On the in-plane Young's modulus and electron affinity of single layers

The following table contains the in-plane Young's modulus and electron affinity of 12 single layers. These values were obtained by calculation with r2SCAN, run in VASP 6.6.1.

| crystal | in-plane Young's modulus (N/m) | electron affinity (eV) |
|---|---|---|
| GaInCl6 | 24.7 | 3.75 |
| AlGa3TeSeS2 | 77.0 | 3.90 |
| WMoSeS3 | 132.5 | 4.08 |
| TiO2 | 167.4 | 5.55 |
| PbTe | 45.4 | 3.15 |
| GeSb2Te4 | 93.9 | 4.18 |
| ZrTeSe | 61.3 | 4.86 |
| PdSe2 | 50.8 | 4.04 |
| InF | 17.7 | 2.95 |
| BaSb2Te4 | 64.2 | 4.55 |
| TlF | 20.7 | 2.03 |
| Ga4TeSeS2 | 76.2 | 3.65 |

Crystals with a higher in-plane Young's modulus tended to have a larger electron affinity as well. This tendency did not hold for AlGa3TeSeS2 and ZrTeSe. Although AlGa3TeSeS2 had the higher in-plane Young's modulus (77.0 N/m against 61.3 N/m), its electron affinity of 3.90 eV was smaller than the 4.86 eV of ZrTeSe. The tendency was likewise broken by Ga4TeSeS2 relative to PdSe2. With 76.2 N/m, the in-plane Young's modulus of Ga4TeSeS2 was higher than the 50.8 N/m of PdSe2, whereas the electron affinity of Ga4TeSeS2 was smaller, at 3.65 eV compared with 4.04 eV. Of the crystals in the table, TiO2 had the largest electron affinity, at 5.55 eV, and TlF the smallest, at 2.03 eV.